## Computed defect formation energy, density of states near the Fermi level, outward shift of the neighbours and maximum shift of a host atom for point defects in crystals that contain nickel

The table below lists the defect formation energy, density of states near the Fermi level, outward shift of the neighbours and maximum shift of a host atom of 15 point defects in crystals that contain nickel, calculated with r2SCAN in the unnamed code.

```
crystal      crystal structure                                                              defect  defect formation energy (eV)  DOS within 0.4 eV of the Fermi level (states/eV per atom)  mean outward shift of neighbours (Å)  max. shift of a host atom (Å)
Co3Ni2Si10                R-3m                          Si vacancy (site 1 of 5), cell of 44 atoms                         2.429                                                        0.2                                 −0.12                          0.125
Ti4Ni3IrSi4                 Pm                          Ni vacancy (site 1 of 3), cell of 23 atoms                         2.568                                                        0.6                                 −0.12                          0.135
Co3NiSi8                  R-3m                          Co vacancy (site 2 of 2), cell of 35 atoms                         2.503                                                        0.2                                 −0.05                          0.047
Ni2Si3                P6_3/mmc                                        Ni vacancy, cell of 39 atoms                         1.340                                                        0.3                                 −0.04                          0.245
Mg3HfNi8                   R3m  Ni-on-Mg antisite (next to 3 Hf, 1 Mg and 12 Ni), cell of 36 atoms                         0.634                                                        0.9                                 −0.04                          0.181
TiNi5                    F-43m                                 Ni-on-Ti antisite, cell of 24 atoms                         2.042                                                        1.3                                  0.00                          0.007
FeCo8Ni3                 P-31m                   Co-on-Ni antisite (site 2 of 2), cell of 36 atoms                         0.040                                                        0.8                                  0.00                          0.006
Ti5Ni4P4                  I4/m                                  Ni-on-P antisite, cell of 26 atoms                         2.878                                                        0.7                                  0.01                          0.059
SrNi2Ge               P6_3/mmc                                 Ge-on-Ni antisite, cell of 32 atoms                         0.213                                                        0.6                                  0.01                          0.211
SrGa2NiPt               P4/nmm                   Ni-on-Ga antisite (4-fold site), cell of 30 atoms                         1.376                                                        0.5                                  0.01                          0.079
ZrZn3Ni2                P6/mmm                                        Zr vacancy, cell of 35 atoms                         4.359                                                        0.6                                  0.01                          0.080
Nb2Al3Ni              P6_3/mmc                                 Al-on-Nb antisite, cell of 36 atoms                         1.561                                                        0.5                                  0.02                          0.055
Al3NiRu                   I4mm                                 Al-on-Ni antisite, cell of 25 atoms                         1.494                                                        0.2                                  0.03                          0.130
NiSb2                     Pnnm                                        Sb vacancy, cell of 23 atoms                         1.614                                                        0.4                                  0.08                          0.187
VCoNiSi3                   R3m          Si-on-Co antisite (next to 7 Si and 1 V), cell of 36 atoms                         2.706                                                        0.5                                  0.13                          0.191
```

The maximum shift of a host atom and the outward shift of the neighbours show no clear relation in this table. All defects are treated as neutral, with energies given for atoms exchanged with the pure elements.